The following table holds 11 crystals that contain tantalum together with their density, electron mean free path at 300 K, Poisson's ratio and phonon-limited resistivity at 300 K, all calculated by me with PBEsol in the unnamed plane-wave code.

| crystal | density (g/cm³) | electron mean free path at 300 K (nm) | Poisson's ratio | resistivity from phonons at 300 K (μΩ cm) |
|---|---|---|---|---|
| TaCo2Cu (P4/mmm) | 12.61 | 39.83 | 0.2922 | 10.1 |
| TiTaB2 (P4/mmm) | 8.97 | 15.86 | 0.2490 | 6.2 |
| TaMo7 (P4/mmm) | 11.36 | 14.09 | 0.3036 | 7.0 |
| TaWSi2Ge2 (Amm2) | 10.73 | 13.30 | 0.1806 | 13.7 |
| TaNbMo2 (Cmm2) | 11.82 | 11.62 | 0.3384 | 6.7 |
| TaNbW2 (Cmm2) | 16.13 | 11.08 | 0.3352 | 7.7 |
| Ta3Ir (Pm-3n) | 18.25 | 8.87 | 0.2855 | 21.4 |
| TaNb2WC2 (P3m1) | 11.90 | 8.22 | 0.2844 | 19.9 |
| TiTaGe2 (P4mm) | 9.62 | 5.89 | 0.2618 | 17.9 |
| TaNb2Ge6 (C222) | 9.34 | 4.45 | 0.2066 | 49.2 |
| TaVC2 (R-3m) | 10.74 | 3.60 | 0.2134 | 31.1 |

Among these crystals, the density of Ta3Ir is highest, at 18.25 g/cm³, while that of TiTaB2 is lowest, at 8.97 g/cm³. Crystals with a higher density mostly have a higher Poisson's ratio as well.

One counterexample is Ta3Ir compared with TaNbMo2. Its density is higher (18.25 g/cm³ versus 11.82 g/cm³), while its Poisson's ratio is lower (0.2855 versus 0.3384). I average the density separately: 9.90 g/cm³ for the 3 crystals that contain germanium, and 12.72 g/cm³ for the rest.